Computed band gap and volume per atom of crystals of space group C2/m that contain oxygen

We calculated band gap and volume per atom for 10 crystals of space group C2/m that contain oxygen. The method was LDA and the program was VASP. The results are collected in the table below.

| crystal | band gap (eV) | volume per atom (Å³) |
|---|---|---|
| La2AlGaO6 | 3.87 | 10.96 |
| Li2CrO3 | 0.00 | 7.80 |
| Ti3SnO8 | 1.63 | 10.57 |
| Ni2PdPtO4 | 0.00 | 10.17 |
| Li3Ni2SbO6 | 0.86 | 8.91 |
| Ba2TaBiO6 | 2.23 | 15.20 |
| ZrTi3O8 | 1.92 | 10.68 |
| Ir3MoO8 | 0.00 | 10.56 |
| Ca2LaTaO6 | 3.34 | 13.71 |
| TaNbV2O8 | 0.00 | 10.56 |

For most crystals here, the band gap and the volume per atom change in the same direction. A larger band gap usually comes with a larger volume per atom. The tendency does not hold everywhere. Take Li3Ni2SbO6 and Ir3MoO8. The band gap of Li3Ni2SbO6 is 0.86 eV and that of Ir3MoO8 is 0.00 eV, so Li3Ni2SbO6 has the larger band gap. Even so, the volume per atom of Li3Ni2SbO6 is smaller than that of Ir3MoO8, 8.91 Å³ compared with 10.56 Å³.

Band gaps calculated with LDA are usually smaller than measured ones.